Listed here are 18 crystals that contain zirconium together with their densities of states near the Fermi level, which were computed with PBE using VASP 6.6.1. The geometries were taken from an earlier relaxation with PBEsol. The mean atomic mass is fixed by the formula of each crystal and is therefore not a calculated quantity.

| crystal | structure | DOS within 0.2 eV of the Fermi level (states/eV per atom) | mean atomic mass (u) |
|---|---|---|---|
| ZrMoS5 | I4mm | 0.51 | 49.64 |
| ZrTi3 | P6_3/mmc | 1.14 | 58.71 |
| Zr2Hf3B4N | R3m | 0.36 | 77.52 |
| ZrTaN2 | P4/mmm | 0.40 | 75.05 |
| ZrV2 | cubic Laves | 1.86 | 64.37 |
| ZrNbO4 | P4/mmm | 0.72 | 41.35 |
| ZrTa2C3 | P-3m1 | 0.28 | 81.53 |
| ZrTi3Si4 | Pmm2 | 0.49 | 43.40 |
| ZrTi3Si4 | Pmmm | 0.57 | 43.40 |
| ZrTi2MoN4 | P4/mmm | 0.51 | 42.37 |
| Zr3CN2 | I4/mmm | 0.26 | 52.28 |
| ZrCr2 | cubic Laves | 0.66 | 65.07 |
| ZrTa2Si3 | P-3m1 | 0.54 | 89.56 |
| Zr6ZnCo | Pm-3 | 1.41 | 83.96 |
| Zr2Te3 | R-3 | 0.47 | 113.05 |
| ZrHf2TiN4 | R3m | 0.32 | 69.01 |
| Zr2InNiAu | Cmmm | 0.58 | 110.59 |
| ZrHfN2 | I4_1/amd | 0.30 | 74.43 |

At one end of the range stands ZrV2, whose density of states near the Fermi level of 1.86 states/eV per atom is the highest in the table, and at the other end Zr3CN2, with 0.26 states/eV per atom. Across these entries, the density of states near the Fermi level does not follow the mean atomic mass in any recognizable way. ZrV2 and ZrCr2 nearly match in mean atomic mass, at 64.37 u and 65.07 u, but not in density of states near the Fermi level, where they give 1.86 states/eV per atom and 0.66 states/eV per atom.